Table of substitution energy, distance to the site's neighbours and change in volume per atom for point defects in crystals that contain germanium

The table lists the substitution energy, distance to the site's neighbours and change in volume per atom of 6 point defects in crystals that contain germanium. All values were calculated with MACE-MPA-0+D3(BJ) in MACE 0.3.16.

```
crystal     crystal structure                      defect  substitution energy (eV)  mean distance to neighbours (Å)  change in volume (%)
MgGeP2                 Pna2_1  Si-doped, cell of 32 atoms                    −0.542                            2.244                 −0.68
GeC                      P3m1   B-doped, cell of 30 atoms                     0.152                            2.016                  0.11
GeSnS4                 I4_1/a  Sb-doped, cell of 60 atoms                     1.065                            2.418                  0.58
Si3Ge2SnN8                 Pm  Al-doped, cell of 42 atoms                     0.098                            1.882                  0.70
Mg3ZnGe2O8               R-3m  Sb-doped, cell of 28 atoms                     2.165                            1.970                  3.23
Zr3GeO8                 I-42m   S-doped, cell of 24 atoms                     4.124                            2.469                  5.40
```

In change in volume per atom, S-doped Zr3GeO8 leads the table with 5.40 %. Si-doped MgGeP2 comes last with −0.68 %. Crystals with a higher substitution energy mostly have a larger change in volume per atom as well. B-doped GeC is an exception. Its substitution energy is higher than that of Al-doped Si3Ge2SnN8, 0.152 eV against 0.098 eV. Yet its change in volume per atom is smaller, 0.11 % against 0.70 %. No charged defects are included. The energies are for atom exchange with the pure elements.